This table lists the density and lattice parameter a of 11 crystals of space group P3m1 that contain selenium, calculated with rev-vdW-DF2 in VASP 6.6.1. The mean atomic mass column comes straight from the chemical formula, not from the calculations.

| crystal | density (g/cm³) | mean atomic mass (u) | a (Å) |
|---|---|---|---|
| VMo3SeS7 | 4.95 | 54 | 3.183 |
| ReMoTe2Se2 | 8.54 | 116 | 3.415 |
| PtWSe2S2 | 8.22 | 100 | 3.472 |
| Ti5TeSe8S | 5.26 | 69 | 3.526 |
| TaMo3Te7Se | 7.96 | 120 | 3.541 |
| TaWTe3Se | 9.15 | 138 | 3.546 |
| PtMo2Te4Se2 | 8.00 | 117 | 3.548 |
| Ti2W2Te7Se | 7.78 | 120 | 3.576 |
| Ti4Te5Se3 | 5.83 | 89 | 3.644 |
| Pt3ReSe7S | 9.13 | 113 | 3.721 |
| YGe2SbSe5 | 5.49 | 83 | 4.038 |

For this set, the mean atomic mass and the lattice parameter a look largely unrelated.

Some of these crystals exist only on paper, and calculations of this kind can't say whether all of them can be made.